### Mean nearest-neighbour distance, transverse speed of sound and minimum optical phonon frequency of crystals that contain lithium: Calculated Values

This table covers 8 crystals that contain lithium. Their mean nearest-neighbour distance, transverse speed of sound and minimum optical phonon frequency come from LDA calculations run in SIESTA.

```
crystal      structure  mean nearest-neighbour distance (Å)  transverse speed of sound (km/s)  min. optical phonon at Γ (cm⁻¹)
Li2O      antifluorite                                 1.96                             5.894                           477.60
LiCdN     half-Heusler                                 2.27                             2.366                           330.15
LiAlGe    half-Heusler                                 2.56                             4.071                           306.48
LiNbO3             R3c                                 1.92                             3.996                           153.68
NaLi2Pb        Heusler                                 2.96                             1.934                           140.76
LiYTe2            R-3m                                 2.98                             2.131                            97.77
NaLi5As2          P3m1                                 2.56                             3.324                            78.97
NaLi5Bi2          P3m1                                 2.78                             2.108                            38.71
```

Li2O has the highest transverse speed of sound, 5.894 km/s, while NaLi2Pb has the lowest, 1.934 km/s. As the transverse speed of sound increases, the mean nearest-neighbour distance mostly decreases. The tendency fails for LiAlGe and LiCdN. Although LiAlGe has the higher transverse speed of sound, 4.071 km/s against 2.366 km/s, its mean nearest-neighbour distance of 2.56 Å is larger than the 2.27 Å of LiCdN. LiAlGe and LiNbO3 match closely in transverse speed of sound (4.071 km/s, 3.996 km/s) yet not in mean nearest-neighbour distance (2.56 Å, 1.92 Å).